All values below are calculated results, not measurements: change in volume per atom, distance to the site's neighbours and density of states near the Fermi level of 9 point defects in crystals that contain niobium, obtained with r2SCAN using GPAW 26.7.0.

```
crystal     crystal structure                      defect  change in volume (%)  mean distance to neighbours (Å)  DOS within 0.4 eV of the Fermi level (states/eV per atom)
TaNbN2                    P-6                     16.7% W                 −0.39                           1.9921                                                      0.176
Ti3NbO8                  Pmm2  Bi-doped, cell of 24 atoms                  0.71                           2.2473                                                      0.314
Ta2NbRu9                 Cmmm                    11.1% Pt                  0.60                           2.7661                                                      0.942
TaNbCo3Ru3              P-4m2                    16.7% Ir                  0.23                           2.6804                                                      0.969
Nb3Al                   Pm-3n                      25% Mg                  1.41                           2.9683                                                      1.202
Ti5NbN6                 P-3m1                     16.7% C                  1.12                           2.1435                                                      0.383
NbC                 rock salt                      25% Si                 12.80                           2.3304                                                      0.425
NbSiC2                     Pm                      20% Ta                 −0.09                           2.1491                                                      0.289
NbReSi                  P-62m                    16.7% Ge                  1.47                           2.5117                                                      0.569
```

- In most cases, the crystal with the larger distance to the site's neighbours also has the higher density of states near the Fermi level.
- Bi-doped Ti3NbO8 and Ti5NbN6 with 16.7% C do not fit the tendency. The distance to the site's neighbours of Bi-doped Ti3NbO8 is larger (2.2473 Å against 2.1435 Å), while its density of states near the Fermi level is lower (0.314 states/eV per atom against 0.383 states/eV per atom).
- The density of states near the Fermi level of Nb3Al with 25% Mg is the highest in the set (1.202 states/eV per atom), and that of TaNbN2 with 16.7% W is the lowest (0.176 states/eV per atom).